Calculated band gap and ionisation energy for films with (110) faces

Calculations with PBE0@PBE, performed in GPAW 26.7.0, provide the band gap and ionisation energy of the 20 films with (110) faces tabulated below. The underlying structures are those obtained from an earlier relaxation with PBEsol.

```
crystal         crystal structure                     film  band gap (eV)  ionisation energy (eV)
ZnSnP2(110)                 I-42d                    4.0 Å            2.5                   6.188
BN(110)               zinc blende                   10.2 Å            4.7                   7.929
InP(110)              zinc blende                   14.5 Å            2.3                   5.910
CsI(110)                CsCl type                   12.7 Å            5.2                   6.033
ZnCdTe2(110)                I-42d                    8.9 Å            3.1                   6.078
Cs2PtBr6(110)               Fm-3m                    7.5 Å            3.5                   7.649
C(110)                    diamond          7.5 Å, H-capped            3.6                   4.106
RbBr(110)               CsCl type                   14.4 Å            5.6                   6.510
BAs(110)              zinc blende                   16.9 Å            1.7                   5.758
ZnSe(110)             zinc blende                    8.0 Å            3.6                   6.775
SiGe(110)             zinc blende         11.8 Å, H-capped            2.2                   5.143
Pb3TeSe2(110)              I4/mmm                    9.3 Å            1.7                   4.948
CaSO4(110)                  F-43m                    9.0 Å            6.5                   8.384
GaP(110)              zinc blende                   11.5 Å            2.4                   6.095
In2Se3(110)                  Imm2                    3.9 Å            3.3                   6.671
SiGeO4(110)                C222_1                    5.0 Å            7.0                  10.212
ZnTe(110)             zinc blende                   17.3 Å            3.2                   6.016
GaN(110)              zinc blende                    7.9 Å            3.5                   7.016
In5Sb2As3(110)                  –  11 Å, Sb at the surface            1.6                   5.129
SiC(110)              zinc blende         15.4 Å, H-capped            3.2                   6.042
```

As a rule, though not without exceptions, a higher ionisation energy is accompanied by a larger band gap. Against this tendency, GaP(110) has a higher ionisation energy than C(110) (6.095 eV and 4.106 eV) but a smaller band gap (2.4 eV and 3.6 eV). Another case of this kind concerns In2Se3(110) and CsI(110). The ionisation energy of In2Se3(110), at 6.671 eV, is higher than the 6.033 eV found for CsI(110). Nevertheless, its band gap is smaller, with 3.3 eV compared with 5.2 eV. Of all crystals listed, SiGeO4(110) shows the largest band gap (7.0 eV). At the other end of the range stands In5Sb2As3(110), with 1.6 eV. Although the ionisation energy of CsI(110) (6.033 eV) is close to that of GaP(110) (6.095 eV), the two differ clearly in band gap, with 5.2 eV against 2.4 eV.